Table of static permittivity, formation energy, lattice parameter a and electronic permittivity for crystals with the zinc-blende structure

The table below gives the static permittivity, formation energy, lattice parameter a and electronic permittivity of 7 crystals with the zinc-blende structure, calculated with r2SCAN in the unnamed plane-wave code.

```
crystal  static relative permittivity  formation energy (eV/atom)   a (Å)  electronic relative permittivity
GeC                                11                       0.312  4.5679                               7.5
AgBr                                6                      −0.516  6.2456                               4.0
BeSe                                7                      −0.940  5.1620                               5.6
BeTe                                8                      −0.467  5.6571                               6.9
AlN                                 8                      −1.610  4.3697                               4.3
SiGe                               13                       0.013  5.5455                              12.9
BAs                                 9                      −0.109  4.7838                               9.3
```

Of all the crystals listed, GeC has the highest formation energy (0.312 eV/atom) and AlN the lowest (−1.610 eV/atom). You will see that formation energy and electronic permittivity tend to rise together: where the formation energy is higher, the electronic permittivity is mostly higher as well. A counterexample is GeC, which has a higher formation energy than SiGe (0.312 eV/atom against 0.013 eV/atom) and still an electronic permittivity that is lower (7.5 against 12.9).